**Point defects in crystals that contain tellurium: computed defect formation energy and gap between filled and empty levels**

We calculate the defect formation energy and gap between filled and empty levels of 9 point defects in crystals that contain tellurium with PBE, using the unnamed code, and collect the results in the table below.

\begin{tabular}{lrrrr}
\hline
crystal & crystal structure & defect & defect formation energy (eV) & gap between filled and empty levels (eV) \\
\hline
MgCd3HgTe5 & Imm2 & Te vacancy (site 3 of 5), cell of 29 atoms & 2.79 & 0.891 \\
Pb4TeSeS2 & R3m & Pb vacancy (next to 6 S), cell of 31 atoms & 2.23 & 0.000 \\
Cd2TeSe & P-4m2 & Te vacancy, cell of 31 atoms & 2.21 & 0.895 \\
MgZnCdTe3 & P3m1 & Cd interstitial, cell of 25 atoms & 1.94 & 0.036 \\
CdPb5Te6 & C2/m & Pb vacancy (site 1 of 3), cell of 23 atoms & 1.93 & 0.000 \\
Ge4Te3S & Cm & Ge-on-S antisite, cell of 32 atoms & 1.47 & 0.000 \\
Cs2MnTe2 & Ibam & H interstitial, cell of 31 atoms & 0.78 & 1.385 \\
Ge2Sb2Te5 & Cm & Sb-on-Ge antisite (site 1 of 2), cell of 36 atoms & 0.04 & 0.000 \\
ZnHg2Te3 & C2 & O interstitial, cell of 25 atoms & -0.94 & 0.643 \\
\hline
\end{tabular}

Comparing the defect formation energy with the gap between filled and empty levels, we see no consistent pattern. Grouping the 4 crystals that contain cadmium gives a mean defect formation energy of 2.22 eV. Outside this group the mean is 0.72 eV. The largest value of the defect formation energy belongs to the Te vacancy in MgCd3HgTe5 (2.79 eV) and the smallest to the O interstitial in ZnHg2Te3 (-0.94 eV). The defect formation energy barely separates the Pb vacancy in Pb4TeSeS2 (2.23 eV) from the Te vacancy in Cd2TeSe (2.21 eV), while the gap between filled and empty levels does: 0.000 eV against 0.895 eV. The protocol considers neutral defects only and references their energies to the pure elements for the exchanged atoms.